The 8 crystals that contain phosphorus in the table come with their densities of states near the Fermi level. These are LDA results from FLEUR. Before these calculations, all structures had been relaxed with rev-vdW-DF2. Note on the mass column: these values come from the formulas, not from the calculations. Some of these crystals exist only on paper. Calculations of this kind do not tell us which ones can be made.

```
crystal   structure  DOS within 0.2 eV of the Fermi level (states/eV per atom)  mean atomic mass (u)
AlBP2          C2/m                                                       0.26                  24.9
AlP           P-6m2                                                       0.18                  29.0
Zn4P3          R-3m                                                       0.48                  50.6
GaPSe3          R-3                                                       0.43                  67.5
Cr2PIBr2       Pmm2                                                       0.34                  70.3
WPCl          P-6m2                                                       0.68                  83.4
WMoP2Br2      P-6m2                                                       0.96                  83.6
RuWP2Br2      P-6m2                                                       1.20                  84.4
```

The density of states near the Fermi level ranges from 0.18 states/eV per atom for AlP to 1.20 states/eV per atom for RuWP2Br2. Where the density of states near the Fermi level is higher, the mean atomic mass is usually higher too. The tendency does not hold for Zn4P3 compared with Cr2PIBr2. Zn4P3 has the higher density of states near the Fermi level, 0.48 states/eV per atom against 0.34 states/eV per atom. Its mean atomic mass of 50.6 u is still lower than the 70.3 u of Cr2PIBr2. Among the entries, 3 contain tungsten. Their density of states near the Fermi level averages 0.95 states/eV per atom, while the other crystals average 0.34 states/eV per atom.